### Crystals that contain gallium: Young's modulus and mean nearest-neighbour distance

Using the chgnet package at the CHGNet 0.3.0 level, we have calculated the Young's modulus and mean nearest-neighbour distance of 10 crystals that contain gallium, and the table below sets them side by side. Only the mean atomic mass stands apart from the calculated values, because it is determined by the formula.

| crystal | structure | mean atomic mass (u) | Young's modulus (GPa) | mean nearest-neighbour distance (Å) |
|---|---|---|---|---|
| GaSb | zinc blende | 95.74 | 15 | 2.69 |
| Ga4Sb3As | P-43m | 89.89 | 19 | 2.59 |
| Ga2SbAs | P-4m2 | 84.03 | 24 | 2.56 |
| GaAs | NiAs type | 72.32 | 17 | 2.74 |
| Ga4As3P | P-43m | 66.83 | 25 | 2.42 |
| Ga2BAs3 | P3m1 | 62.50 | 44 | 2.28 |
| GaAlAs2 | P-4m2 | 61.64 | 29 | 2.48 |
| MnGaCo2 | Heusler | 60.63 | 124 | 2.48 |
| GaP | R-3m | 50.35 | 45 | 2.36 |
| AlGaIn2N4 | Pm | 47.80 | 122 | 1.98 |

The Young's modulus is highest for MnGaCo2, where it reaches 124 GPa, and lowest for GaSb, where it comes to 15 GPa. In most cases, a crystal with a higher mean atomic mass has a lower Young's modulus, though this should be read as a tendency rather than a strict rule. Looking closely, Ga4Sb3As and GaAs do not fit the pattern. The mean atomic mass is 89.89 u for Ga4Sb3As and 72.32 u for GaAs, while the Young's modulus is 19 GPa for Ga4Sb3As and 17 GPa for GaAs, so the Young's modulus of Ga4Sb3As is higher. The 6 crystals that contain arsenic have a mean Young's modulus of 26 GPa, while the remaining ones average 76 GPa. Although the mean atomic mass of GaAlAs2, 61.64 u, is close to that of MnGaCo2, 60.63 u, the Young's modulus of the two is clearly different: 29 GPa against 124 GPa.